The table below lists the calculated minimum direct gaps of 14 crystals of space group P2, obtained with PBE in CP2K. All geometries come from an earlier relaxation with PBE+D3(BJ). Keep in mind that the mean atomic mass follows from the formula alone.

```
crystal     mean atomic mass (u)  minimum direct gap (eV)
HfTiF8                     37.83                      4.6
ZrHfF8                     42.17                      5.9
TaAlCl8                    49.15                      2.7
HfTiCl8                    51.00                      2.4
ZrHfCl8                    55.33                      3.6
TaInCl8                    57.94                      2.6
HfSnCl8                    58.08                      2.2
ZrHfBr4Cl4                 73.11                      3.0
HfTiBr8                    86.56                      1.8
ZrHfBr8                    90.89                      2.8
ZrTiI8                    115.43                      1.1
TiSnI8                    118.18                      0.5
HfTiI8                    124.16                      1.1
ZrHfI8                    128.49                      1.9
```

Next, set mean atomic mass against minimum direct gap. On the whole, the crystals with a higher mean atomic mass are those with a smaller minimum direct gap. ZrHfBr4Cl4 runs against this trend. Its mean atomic mass is higher than that of HfTiCl8 (73.11 u against 51.00 u), yet its minimum direct gap is larger (3.0 eV against 2.4 eV). We find a further exception in ZrHfBr8 and HfSnCl8. Although ZrHfBr8 has the higher mean atomic mass of the two, 90.89 u compared with 58.08 u, its minimum direct gap (2.8 eV) is larger than that of HfSnCl8 (2.2 eV). Splitting the table helps. For the 4 crystals that contain iodine, the mean minimum direct gap is 1.1 eV, and for the remaining ones it is 3.2 eV.